Outward shift of the neighbours and defect formation energy of point defects in crystals that contain nitrogen

We calculated the outward shift of the neighbours and defect formation energy of 17 point defects in crystals that contain nitrogen with PET-OMat-S, using UPET, and the results are collected in the following table.

```
crystal,crystal structure,defect,mean outward shift of neighbours (Å),defect formation energy (eV)
Mg4Si2GeSnN8,P1,"Mg vacancy (site 2 of 4), cell of 31 atoms",0.09,6.334
Al2GaInN4,P-42m,"In vacancy, cell of 31 atoms",0.05,5.640
GaAlN2,P3m1,"N vacancy (next to 4 Al), +1.6% biaxial strain in the (0001) plane, cell of 31 atoms",0.00,4.606
GaAl3N4,Pm,"N vacancy (site 1 of 4), cell of 31 atoms",-0.03,4.133
Y3ScAl4In4N12,P3m1,"In vacancy (site 1 of 2), cell of 23 atoms",0.11,3.996
Zr3InN2,P6_3/mmc,"N vacancy, cell of 35 atoms",0.07,3.547
Zr4CN3,P4/mmm,"N vacancy (site 2 of 2), +2.4% biaxial strain in the (001) plane, cell of 31 atoms",0.08,3.367
Al5AsP2N2,R3m,"N vacancy (site 1 of 2), cell of 29 atoms",0.15,3.158
ZrHf6TiC2N6,Pm,"C vacancy (site 1 of 2), cell of 31 atoms",0.06,2.049
YScAl2N4,P2/m,"Al-on-Sc antisite, cell of 32 atoms",-0.08,1.953
Ti4In2CN,P-3m1,"In vacancy, cell of 31 atoms",0.00,1.894
Ti4Al2CN,P-3m1,"C-on-N antisite, cell of 32 atoms",0.01,1.698
Si2GeSn3N8,Pm,"N vacancy (site 3 of 8), cell of 27 atoms",0.15,1.643
Nb4CN3,P-3m1,"C vacancy, cell of 31 atoms",0.02,1.030
SiGe2Sn3N8,Imm2,"Sn-on-Ge antisite, cell of 28 atoms",0.09,0.398
ZrHfN2,P4/mmm,"Zr-on-Hf antisite, −0.8% biaxial strain in the (001) plane, cell of 32 atoms",0.04,-0.045
Ge2SiN4,Cc,"Si-on-Ge antisite (site 2 of 2), cell of 28 atoms",-0.10,-2.292
```

The mean outward shift of the neighbours is 0.11 Å for the 3 crystals that contain tin and 0.03 Å for the rest of the set. Within this set, the outward shift of the neighbours does not vary in any consistent way with the defect formation energy.

Only neutral defects are treated, and their energies are referenced to the pure elements, with which atoms are exchanged.